Density of states near the Fermi level, distance to the site's neighbours and change in volume per atom of point defects in crystals that contain palladium

The density of states near the Fermi level, distance to the site's neighbours and change in volume per atom of 7 point defects in crystals that contain palladium are given below. Each value is a calculated result. The calculations used rSCAN in VASP.

| crystal | crystal structure | defect | DOS within 0.4 eV of the Fermi level (states/eV per atom) | mean distance to neighbours (Å) | change in volume (%) |
|---|---|---|---|---|---|
| Zr2TiPdSi4 | Pm | 25% Ga | 0.534 | 2.70 | -0.3 |
| Pd6SiGe2 | P-6 | 25% Ga | 0.260 | 2.45 | 0.0 |
| PdPtSi2 | P2_1/m | 25% Al, −2% biaxial strain in the (100) plane | 0.208 | 2.60 | 0.3 |
| NaLiPd6 | C2/m | 16.7% Pt, +2% biaxial strain in the (001) plane | 0.922 | 2.76 | 0.3 |
| PdIrSi2 | Pmm2 | 16.7% Ga | 0.288 | 2.74 | 0.8 |
| LiAl2Pd | Heusler | Ag-doped, cell of 32 atoms | 0.204 | 2.67 | 1.1 |
| PdSe2 | Pa-3 | Bi-doped, cell of 24 atoms | 0.521 | 2.71 | 1.6 |

Crystals with a larger distance to the site's neighbours mostly have a higher density of states near the Fermi level as well. This is a tendency, not a strict rule. An exception: PdIrSi2 with 16.7% Ga has a distance to the site's neighbours of 2.74 Å, above the 2.70 Å of Zr2TiPdSi4 with 25% Ga. Its density of states near the Fermi level, 0.288 states/eV per atom, is lower than the 0.534 states/eV per atom of Zr2TiPdSi4 with 25% Ga. The 4 crystals that contain silicon have a mean density of states near the Fermi level of 0.323 states/eV per atom. The remaining crystals average 0.549 states/eV per atom. NaLiPd6 with 16.7% Pt has the highest density of states near the Fermi level in the table, at 0.922 states/eV per atom. Ag-doped LiAl2Pd has the lowest, at 0.204 states/eV per atom.